A table of calculated mean nearest-neighbour distances for crystals of space group Cm

Using GPAW 26.7.0 and PBEsol, we determined the mean nearest-neighbour distances of 12 crystals of space group Cm. The table summarizes these results. Values of the mean atomic mass were taken from the formula of each crystal rather than from the calculations.

| crystal | mean nearest-neighbour distance (Å) | mean atomic mass (u) |
|---|---|---|
| Cd3Hg3Te5Se | 2.754 | 138 |
| AlGaInSb3 | 2.674 | 96 |
| Ge3PbSe4 | 2.694 | 93 |
| Nb2AsP | 2.537 | 73 |
| SiGe3 | 2.418 | 61 |
| Mg3ZnSe4 | 2.504 | 57 |
| ZrSi5Ge6 | 2.418 | 56 |
| AlGaIn2S6 | 2.390 | 52 |
| Si8Ge6SnC | 2.275 | 49 |
| MgZnS2 | 2.352 | 38 |
| Si6GeC | 2.145 | 32 |
| Si3GeC2 | 1.948 | 30 |

The data showed a general tendency for the mean nearest-neighbour distance to be larger where the mean atomic mass was higher. Against this tendency, the mean atomic mass of AlGaInSb3 (96 u) exceeded that of Ge3PbSe4 (93 u), while the mean nearest-neighbour distance of AlGaInSb3, at 2.674 Å, was smaller than that of Ge3PbSe4, at 2.694 Å. The largest mean nearest-neighbour distance in the table was found for Cd3Hg3Te5Se, at 2.754 Å, and the smallest for Si3GeC2, at 1.948 Å.